Lattice parameter b and static permittivity of crystals of space group P2/c that contain oxygen

Calculations with r2SCAN in the unnamed plane-wave code gave the lattice parameter b and static permittivity of 7 crystals of space group P2/c that contain oxygen shown in the table.

| crystal | b (Å) | static relative permittivity |
|---|---|---|
| NbBiO4 | 5.639 | 61.59 |
| TaBiO4 | 5.657 | 49.03 |
| ScNbO4 | 5.688 | 25.14 |
| NbInO4 | 5.798 | 19.69 |
| LuTaO4 | 5.427 | 18.05 |
| TaInO4 | 5.799 | 17.02 |
| GeSnO4 | 5.515 | 12.81 |

There is no evident relation between static permittivity and lattice parameter b among these crystals.